This entry collects 6 crystals that contain rhodium. For each one, the Fermi velocity and volume per atom were calculated with r2SCAN, and the runs were done in the unnamed code.

\begin{tabular}{lrr}
\hline
crystal & mean Fermi velocity (×10⁵ m/s) & volume per atom (Å³) \\
\hline
RhSn2 (fluorite) & 8.92 & 21.3 \\
LiYbRhSb (F-43m) & 0.99 & 18.1 \\
TaRh (P4/nmm) & 3.50 & 16.0 \\
TaRh (P4/mmm) & 6.36 & 15.6 \\
Pt3Rh (Cu3Au type) & 3.58 & 14.9 \\
PtRh3 (Cu3Au type) & 4.29 & 14.1 \\
\hline
\end{tabular}

At 8.92 ×10⁵ m/s, RhSn2 tops the table in Fermi velocity, while LiYbRhSb sits at the bottom with 0.99 ×10⁵ m/s. In this table the Fermi velocity and the volume per atom show no clear relation to each other.